**Crystals of space group C2 that contain tellurium: effective electron mass and mean nearest-neighbour distance**

The following table gives the effective electron mass and mean nearest-neighbour distance for 6 crystals of space group C2 that contain tellurium. Every entry is the result of a PBEsol calculation performed with SIESTA 5.4.2.

| crystal | electron mass (mₑ) | mean nearest-neighbour distance (Å) |
|---|---|---|
| Zn4Hg2Te4SeS | 0.04 | 2.560 |
| In2Ag2TeS3 | 0.06 | 2.541 |
| Zn2GaIn3Te8 | 0.09 | 2.707 |
| Zn2Ga3InTe8 | 0.10 | 2.673 |
| Mg4Hg2Te4SeS | 0.12 | 2.668 |
| ZnHg2Te3 | 0.25 | 2.719 |

There is a tendency, though not a strict one, for the mean nearest-neighbour distance to increase with the effective electron mass. I note an exception in Mg4Hg2Te4SeS and Zn2GaIn3Te8. Although Mg4Hg2Te4SeS has a larger effective electron mass (0.12 mₑ) than Zn2GaIn3Te8 (0.09 mₑ), its mean nearest-neighbour distance of 2.668 Å is smaller than the 2.707 Å found for Zn2GaIn3Te8.